I calculated the mean nearest-neighbour distance and density of 11 crystals that contain zirconium with rev-vdW-DF2 in CP2K 2026.2, and the results are in the table below. A note on the mass column. No calculation is needed for it. It comes from the chemical formula alone.

```
crystal	structure	mean nearest-neighbour distance (Å)	density (g/cm³)	mean atomic mass (u)
ZrAu2	I4/mmm	2.91	14.325	161.72
ZrW3Se8	Pmm2	2.58	8.035	106.21
ZrGeTe	P4/nmm	2.89	7.254	97.15
Zr4Te5S3	Cm	2.71	5.375	91.59
ZrSnSe4	Cmmm	2.69	5.212	87.64
ZrMoSiGe	Pmmm	2.68	7.093	71.97
ZrNb2N3	P-3m1	2.23	7.850	53.18
Zr2Nb2CN3	R-3m	2.24	7.582	52.79
ZrFe2Si2	I4/mmm	2.38	6.290	51.82
ZrO2	I4_1/amd	2.08	4.726	41.07
BaZrAl2O6	P2_1/m	1.88	4.432	37.85
```

Start with the extremes. ZrAu2 has the largest mean nearest-neighbour distance in the table, at 2.91 Å. BaZrAl2O6 has the smallest, at 1.88 Å. There is a trend here. As the mean nearest-neighbour distance goes up, the mean atomic mass tends to go up too. Expect some exceptions. Not every pair follows the trend. For Zr4Te5S3 the mean nearest-neighbour distance is 2.71 Å and the mean atomic mass is 91.59 u. For ZrW3Se8 they are 2.58 Å and 106.21 u. So Zr4Te5S3 has the larger mean nearest-neighbour distance, but its mean atomic mass is lower. A further case is ZrFe2Si2 versus ZrNb2N3. ZrFe2Si2 has the larger mean nearest-neighbour distance, 2.38 Å compared with 2.23 Å. Even so, its mean atomic mass is lower. It comes to 51.82 u, while ZrNb2N3 has 53.18 u. Take ZrAu2 and ZrGeTe. By mean nearest-neighbour distance they are almost twins, at 2.91 Å and 2.89 Å. By mean atomic mass they differ clearly, at 161.72 u and 97.15 u.